Maximum zone-centre phonon frequency without LO shift, elastic constant C12, lattice parameter a and elastic constant C11 for a set of crystals of space group F-43m that contain oxygen

The table below lists the maximum zone-centre phonon frequency without LO shift, elastic constant C12, lattice parameter a and elastic constant C11 of 9 crystals of space group F-43m that contain oxygen, all calculated at the MACE-MPA-0 level with MACE 0.3.16.

```
crystal    max. phonon at Γ, no LO shift (cm⁻¹)  C12 (GPa)  a (Å)  C11 (GPa)
MgSc4ZnO8                                588.38        114   8.82        218
ZnCdRh4O8                                583.77        142   8.79        203
MgZn4O8                                  512.99         64   8.61         72
BaSrHfVO6                                755.92        166   8.13        163
BaNaCePO6                                672.36         83   8.04        237
Li5BiO                                   751.36         11   7.92         51
Li5SbO                                   775.37         15   7.83         55
SiGeO4                                  1114.97        113   7.72        158
TiCO4                                   1014.94        120   7.34        153
```

The lattice parameter a is largest for MgSc4ZnO8, with 8.82 Å, and smallest for TiCO4, with 7.34 Å. In most cases, the crystal with the higher maximum zone-centre phonon frequency without LO shift of a given pair is the one with the smaller lattice parameter a. Compare MgSc4ZnO8 with MgZn4O8: the maximum zone-centre phonon frequency without LO shift is higher for MgSc4ZnO8 (588.38 cm⁻¹, against 512.99 cm⁻¹), whereas the lattice parameter a is larger (8.82 Å, against 8.61 Å).